Calculations with PBEsol in VASP 6.6.1 supplied the effective electron mass and minimum direct gap shown below for 8 crystals that contain barium. Mean atomic masses are derived from the formulae, not from the calculations.

```
crystal                    electron mass (mₑ)  mean atomic mass (u)  minimum direct gap (eV)
BaHfS3 (cubic perovskite)               0.209                 82.40                    0.915
BaCaCu4O4 (I-4m2)                       0.368                 49.56                    1.618
BaPbS2 (R-3m)                           0.265                102.16                    1.698
Ba4Zr3TiO12 (P4/mmm)                    0.699                 53.14                    2.014
Ba2CdO3 (Pnma)                          0.362                 72.51                    2.114
BaSrHfTiO6 (P4_2/mmc)                   0.605                 54.73                    2.362
BaTi2O5 (C2)                            0.999                 39.13                    2.584
BaZrSnPbO6 (Pmmm)                       0.443                 65.05                    3.224
```

A larger effective electron mass generally goes with a larger minimum direct gap in this table, with some exceptions. Compared with BaZrSnPbO6, Ba4Zr3TiO12 has the larger effective electron mass (0.699 mₑ against 0.443 mₑ) and yet the smaller minimum direct gap (2.014 eV against 3.224 eV). Of the crystals listed, BaZrSnPbO6 has the largest minimum direct gap, at 3.224 eV, and BaHfS3 the smallest, at 0.915 eV. Calculations of this kind do not show whether all of these crystals can be made, and some exist only on paper.